# Films that contain silicon: calculated electron affinity, ionisation energy and minimum direct gap

For 7 films that contain silicon, the electron affinity, ionisation energy and minimum direct gap were calculated in CP2K at the optB88-vdW level and are listed below. Before these calculations, all structures were relaxed using PBE.

<table>
<tr><th>crystal</th><th>crystal structure</th><th>film</th><th>electron affinity (eV)</th><th>ionisation energy (eV)</th><th>minimum direct gap (eV)</th></tr>
<tr><td>SiGeO4(001)</td><td>P2_1</td><td>7.1 Å</td><td>5.6</td><td>8.278</td><td>2.7</td></tr>
<tr><td>ZnAg2SiSe4(100)</td><td>I-4</td><td>15.0 Å</td><td>4.8</td><td>5.784</td><td>1.2</td></tr>
<tr><td>Si3N4(0001)</td><td>P6_3/m</td><td>5.9 Å</td><td>4.1</td><td>6.389</td><td>2.2</td></tr>
<tr><td>TiSiC2(11-20)</td><td>P6_3mc</td><td>6.4 Å</td><td>3.7</td><td>4.417</td><td>0.9</td></tr>
<tr><td>SiGe4(100)</td><td>C2/m</td><td>17.4 Å, H-capped</td><td>3.6</td><td>4.239</td><td>0.9</td></tr>
<tr><td>SiGe3(11-20)</td><td>P3m1</td><td>6.0 Å, H-capped</td><td>3.3</td><td>5.281</td><td>2.3</td></tr>
<tr><td>SiC(10-10)</td><td>wurtzite</td><td>8.0 Å, H-capped</td><td>1.8</td><td>5.092</td><td>3.4</td></tr>
</table>

Where electron affinity is larger, ionisation energy is usually higher too. Against the tendency, TiSiC2(11-20) shows a larger electron affinity than SiGe3(11-20) (3.7 eV vs. 3.3 eV), while its ionisation energy is lower (4.417 eV vs. 5.281 eV).